This entry collects minimum direct gap, effective electron mass, mean nearest-neighbour distance and formation energy for 13 crystals of four elements. None of the values is measured: I calculated all of them in VASP 6.6.1 with PBEsol.

```
crystal              minimum direct gap (eV)  electron mass (mₑ)  mean nearest-neighbour distance (Å)  formation energy (eV/atom)
CsRbPb2Br6 (P4/mmm)                      1.4               0.194                               3.1706                      -1.365
Ga3In2As3P2 (Cm)                         0.4               0.032                               2.4329                      -0.271
Zn3Hg2SeS4 (I-4m2)                       0.3               0.059                               2.4083                      -0.534
AlCdPS (R3m)                             1.8               0.169                               2.3646                      -0.611
ZnCu2SiSe4 (I-42m)                       0.4               0.070                               2.3512                      -0.384
BaHg2Si2S7 (Pc)                          1.9               0.422                               2.2771                      -0.717
Lu2YScO6 (P4/mmm)                        0.6               1.097                               2.2294                      -2.775
YScIn2N4 (P3m1)                          0.8               0.154                               2.1402                      -0.868
YScGaN3 (I4mm)                           0.6               0.255                               2.1294                      -1.255
B5SbAs2P2 (R3m)                          1.7               0.306                               2.0163                      -0.023
ScAl2InO6 (I-42m)                        1.7               0.513                               1.9254                      -2.713
HfIn2GeO7 (Cm)                           2.5               0.365                               1.8880                      -2.167
TiCdH2O4 (Pm)                            2.6               1.600                               1.4192                      -1.880
```

The mean nearest-neighbour distance ranges from 1.4192 Å for TiCdH2O4 to 3.1706 Å for CsRbPb2Br6. A larger effective electron mass mostly goes with a smaller mean nearest-neighbour distance in this table. CsRbPb2Br6 has a larger effective electron mass than ZnCu2SiSe4 (0.194 mₑ against 0.070 mₑ), yet its mean nearest-neighbour distance is larger: 3.1706 Å against 2.3512 Å.